Lattice parameter a and Young's modulus of crystals with the bcc structure

The table below lists the lattice parameter a and Young's modulus of 9 crystals with the bcc structure, calculated with SevenNet-0 in SevenNet.

```
crystal  a (Å)  Young's modulus (GPa)
W        3.190                  90.88
Ti       3.252                  20.76
Fe       2.846                 139.65
Na       4.205                   5.97
Ta       3.320                  31.84
Mo       3.167                  46.93
Sb       3.784                  21.30
K        5.331                   5.37
Li       3.428                  13.88
```

Among these crystals, K has the lowest Young's modulus (5.37 GPa) and Fe the highest (139.65 GPa). Where the Young's modulus is higher, the lattice parameter a is usually smaller. One pair that goes against it is W (Young's modulus 90.88 GPa, lattice parameter a 3.190 Å) and Mo (Young's modulus 46.93 GPa, lattice parameter a 3.167 Å). W has the higher Young's modulus, yet its lattice parameter a is larger.